Here are 6 films with (110) faces that contain germanium. The columns show ionisation energy, electron affinity and mean nearest-neighbour distance. These are calculated values. The method is PBEsol, and the program is Quantum ESPRESSO.

```
crystal	crystal structure	film	ionisation energy (eV)	electron affinity (eV)	mean nearest-neighbour distance (Å)
Zn2GeO4(110)	I-42d	10.1 Å	7.85	6.1	1.795
Si4GeC(110)	P-1	13.8 Å	4.86	4.8	2.006
SiGeO4(110)	C222_1	5.0 Å	8.45	4.1	1.661
HfPtGe(110)	half-Heusler	4.3 Å	4.18	4.0	2.552
ZrPtGe(110)	half-Heusler	10.8 Å	4.05	3.9	2.588
Na2ZnGeO4(110)	C222_1	10.9 Å	5.50	2.8	1.898
```

There are no exceptions in this table. The order by mean nearest-neighbour distance is the reverse of the order by ionisation energy. Among these crystals, ZrPtGe(110) has the largest mean nearest-neighbour distance. SiGeO4(110) has the smallest one.